The table below lists the density, formation energy and volume per atom of 12 crystals of space group I4mm, calculated with rVV10 in the unnamed plane-wave code. The mean atomic mass depends only on the formula, so it is not a result of the calculations.

\begin{tabular}{lrrrr}
\hline
crystal & mean atomic mass (u) & density (g/cm³) & formation energy (eV/atom) & volume per atom (Å³) \\
\hline
CdNiSb3 & 107.3 & 7.015 & 0.234 & 25.394 \\
Zr4Ti4ZnAg3 & 78.8 & 6.772 & -0.070 & 19.316 \\
CdCuPb2O4 & 81.8 & 7.808 & -0.930 & 17.396 \\
Cd3NiO4 & 57.5 & 7.390 & -0.935 & 12.918 \\
ZnCdPb2O4 & 82.0 & 7.532 & -1.075 & 18.083 \\
Ge3SnO4 & 50.1 & 5.192 & -1.273 & 16.014 \\
SnPb3O4 & 100.5 & 8.243 & -1.300 & 20.252 \\
MgCdPb2O4 & 76.9 & 6.990 & -1.389 & 18.266 \\
HfPtPbO4 & 92.1 & 10.382 & -1.576 & 14.733 \\
SrPb3O4 & 96.7 & 8.065 & -1.597 & 19.901 \\
HfPdPbO4 & 79.4 & 9.206 & -1.689 & 14.330 \\
HfNiPbO4 & 72.6 & 9.199 & -1.954 & 13.110 \\
\hline
\end{tabular}

On the whole, the higher the density, the lower the formation energy. CdCuPb2O4 goes against the trend when set beside MgCdPb2O4. Its density is higher, 7.808 g/cm³ against 6.990 g/cm³, while its formation energy is higher, −0.930 eV/atom against −1.389 eV/atom. The same kind of exception appears for CdNiSb3 and Ge3SnO4. With 7.015 g/cm³, CdNiSb3 has a higher density than Ge3SnO4, which has 5.192 g/cm³. Even so, the formation energy of CdNiSb3 (0.234 eV/atom) is higher than that of Ge3SnO4 (−1.273 eV/atom).